The table lists the Young's modulus and maximum zone-centre phonon frequency without LO shift of 12 crystals that contain phosphorus, calculated with r2SCAN in VASP.

<table>
<tr><th>crystal</th><th>structure</th><th>Young's modulus (GPa)</th><th>max. phonon at Γ, no LO shift (cm⁻¹)</th></tr>
<tr><td>B2AsP</td><td>P-4m2</td><td>348.2</td><td>767</td></tr>
<tr><td>GaBP2</td><td>P3m1</td><td>201.6</td><td>713</td></tr>
<tr><td>Al3AsPN</td><td>P3m1</td><td>119.1</td><td>694</td></tr>
<tr><td>Al2PN</td><td>R3m</td><td>172.9</td><td>663</td></tr>
<tr><td>Ga3P2N</td><td>P3m1</td><td>147.5</td><td>588</td></tr>
<tr><td>BeSnP2</td><td>I-42d</td><td>134.4</td><td>566</td></tr>
<tr><td>Al4SbAs2P</td><td>Pmm2</td><td>107.9</td><td>419</td></tr>
<tr><td>Al3SbAsP</td><td>Imm2</td><td>105.3</td><td>410</td></tr>
<tr><td>KHfPBr2</td><td>P-6m2</td><td>26.3</td><td>323</td></tr>
<tr><td>In2AsP</td><td>R3m</td><td>81.4</td><td>305</td></tr>
<tr><td>Ba3P</td><td>P6_3/mcm</td><td>12.1</td><td>255</td></tr>
<tr><td>LuNiP</td><td>half-Heusler</td><td>143.7</td><td>246</td></tr>
</table>

The highest maximum zone-centre phonon frequency without LO shift in the table belongs to B2AsP (767 cm⁻¹), the lowest to LuNiP (246 cm⁻¹). As the Young's modulus rises, the maximum zone-centre phonon frequency without LO shift mostly rises too, though not in every case. LuNiP runs against this trend: its Young's modulus is higher than that of Al3SbAsP (143.7 GPa against 105.3 GPa), yet its maximum zone-centre phonon frequency without LO shift, at 246 cm⁻¹, is lower than the 410 cm⁻¹ of Al3SbAsP. For the 3 crystals that contain nitrogen, the mean maximum zone-centre phonon frequency without LO shift is 648 cm⁻¹, compared with 445 cm⁻¹ for all other entries.